For 14 crystals that contain nitrogen, the table gives the minimum direct gaps as calculated with PBE+D3(BJ) in Quantum ESPRESSO 7.5. All structures used here had previously been relaxed with PBE. The mean atomic mass comes from the formula, not from the calculations.

```
crystal,mean atomic mass (u),minimum direct gap (eV)
Li3NO4 (Pnma),12.4,5.395
AlB2N3 (Cmc2_1),15.1,4.349
Si3N4 (Fd-3m),20.0,3.385
MgZnSi2N4 (P2_1),25.2,3.892
ZnSiN2 (Pna2_1),30.4,3.465
MgGeN2 (R3m),31.2,0.191
Ge3N4 (P31c),39.1,2.047
Ge3N4 (P6_3/m),39.1,1.891
Ge3N4 (Fd-3m),39.1,1.917
GaN (zinc blende),41.9,1.563
GaN (wurtzite),41.9,1.732
BaCSNCl (P2_1/m),46.2,4.208
Sn3N4 (P31c),58.9,0.187
Ba3BiN (P6_3/mmc),127.0,0.732
```

Of the crystals listed, Li3NO4 has the largest minimum direct gap, at 5.395 eV, and Sn3N4 the smallest minimum direct gap, at 0.187 eV. As a tendency, crystals whose minimum direct gap is larger have a lower mean atomic mass. An exception is BaCSNCl: its minimum direct gap is larger than that of MgGeN2 (4.208 eV against 0.191 eV), yet its mean atomic mass is higher (46.2 u against 31.2 u).